Calculated values of density and formation energy for 11 crystals that contain niobium are collected in the table. The calculations used PBE+D3(BJ) in VASP 6.6.1.

| crystal | structure | density (g/cm³) | formation energy (eV/atom) |
|---|---|---|---|
| TaNbW2TeSe7 | Cm | 8.70 | −0.620 |
| NbPtTe2Se2 | P3m1 | 8.51 | −0.321 |
| NbPtSe3S | P3m1 | 7.54 | −0.621 |
| NbWP2Cl2 | P-6m2 | 6.57 | −0.059 |
| NbTeS | P3m1 | 6.40 | −0.774 |
| TiNbW2S8 | P3m1 | 5.92 | −1.066 |
| NbFeAs2Cl2 | P-6m2 | 5.72 | −0.479 |
| TaNbPdS6 | Cm | 5.69 | −0.943 |
| Nb2SnS6 | C2/m | 4.68 | −0.857 |
| NbVSn2S8 | P2/m | 4.37 | −0.722 |
| NbS2Cl2 | C2/m | 3.57 | −1.159 |

The density is highest for TaNbW2TeSe7 (8.70 g/cm³) and lowest for NbS2Cl2 (3.57 g/cm³). In most cases, the density is higher where the formation energy is higher. Compare NbVSn2S8 with TiNbW2S8: NbVSn2S8 has the higher formation energy, −0.722 eV/atom against −1.066 eV/atom, and still its density (4.37 g/cm³) is lower than that of TiNbW2S8 (5.92 g/cm³). NbWP2Cl2 and TaNbW2TeSe7 also go against the tendency. The formation energy of NbWP2Cl2 is higher, −0.059 eV/atom compared with −0.620 eV/atom, but the density of NbWP2Cl2 is lower, 6.57 g/cm³ compared with 8.70 g/cm³. A mean density of 8.25 g/cm³ belongs to the 3 crystals that contain selenium. For the remaining crystals it is 5.37 g/cm³.